Values of band gaps in a set of crystals that contain barium

The table lists the band gaps of 9 crystals that contain barium, calculated with HSE06 in VASP 6.6.1. All calculations used structures relaxed beforehand with PBEsol. Mean atomic masses follow directly from the formulas and are not calculation results.

```
crystal                mean atomic mass (u)  band gap (eV)
Ba3AgN (P6_3/mmc)                       107           0.00
Ba2CaPbO (P4/mmm)                       108           0.00
Ba3V4Pb3S16 (C2/m)                       67           1.68
BaCdAsF (P4/nmm)                         86           1.71
Ba3SrS4 (Pm-3m)                          78           3.16
BaSr3S4 (Pm-3m)                          66           3.23
Ba2ScBiO6 (R-3)                          62           3.45
BaSrZrHfO6 (P4_2/mmc)                    59           4.97
BaSrHf2O6 (P4/mmm)                       68           5.18
```

Crystals with a larger band gap tend to have a lower mean atomic mass. Exceptions exist. One is Ba3SrS4, whose band gap of 3.16 eV is larger than the 1.68 eV of Ba3V4Pb3S16, while its mean atomic mass of 78 u is higher than the 67 u of Ba3V4Pb3S16. Grouping the crystals by whether they contain strontium gives a mean band gap of 4.13 eV for the 4 that do and 1.37 eV for the others.